This data set lists the density of states near the Fermi level, surface energy, mean nearest-neighbour distance and work function of 17 films with (111) faces, all calculated with PBEsol in the unnamed plane-wave code.

| crystal | crystal structure | film | DOS within 0.2 eV of the Fermi level (states/eV per atom) | surface energy (J/m²) | mean nearest-neighbour distance (Å) | work function (eV) |
|---|---|---|---|---|---|---|
| TmMg3(111) | Cu3Au type | 5.4 Å | 3.115 | 0.7 | 3.21 | 3.56 |
| Sn(111) | fcc | 8.4 Å | 0.585 | 0.4 | 3.16 | 3.71 |
| NaPb3(111) | Cu3Au type | 8.4 Å | 0.320 | 0.4 | 3.37 | 3.72 |
| Sc6In2O(111) | Fm-3m | 15.4 Å | 1.195 | 1.4 | 2.40 | 3.90 |
| YSn3(111) | Cu3Au type | 5.4 Å | 0.559 | 0.6 | 3.25 | 4.03 |
| W(111) | bcc | 22.8 Å | 0.444 | 3.8 | 2.66 | 4.27 |
| Ga2Au(111) | antifluorite | 10.5 Å | 0.439 | 0.8 | 2.63 | 4.32 |
| TiGa3(111) | Cu3Au type | 11.4 Å | 0.325 | 0.6 | 2.69 | 4.35 |
| Ti3Au(111) | Cu3Au type | 11.6 Å | 1.573 | 2.0 | 2.81 | 4.36 |
| IrSn2(111) | fluorite | 11.0 Å | 0.645 | 0.9 | 2.73 | 4.47 |
| Fe3Pt(111) | Cu3Au type | 4.2 Å | 1.258 | 2.3 | 2.56 | 4.92 |
| GaFe3(111) | Cu3Au type | 8.3 Å | 0.987 | 2.2 | 2.48 | 4.94 |
| Cu(111) | fcc | 10.3 Å | 0.317 | 1.7 | 2.51 | 5.00 |
| Ru(111) | fcc | 19.6 Å | 1.193 | 2.8 | 2.63 | 5.07 |
| MnBe3(111) | Cu3Au type | 5.6 Å | 0.670 | 2.8 | 2.20 | 5.16 |
| PdRu3(111) | Cu3Au type | 17.5 Å | 1.233 | 2.4 | 2.63 | 5.16 |
| FeNi3(111) | Cu3Au type | 8.1 Å | 0.832 | 2.4 | 2.41 | 5.17 |

The mean nearest-neighbour distance is largest for NaPb3(111), with 3.37 Å, and smallest for MnBe3(111), with 2.20 Å. In general, the mean nearest-neighbour distance runs against the work function: where the work function is larger, the mean nearest-neighbour distance is usually smaller. Set against Sc6In2O(111), IrSn2(111) breaks the pattern: with 4.47 eV its work function is larger than the 3.90 eV of Sc6In2O(111), but with 2.73 Å its mean nearest-neighbour distance is larger than the 2.40 Å of Sc6In2O(111).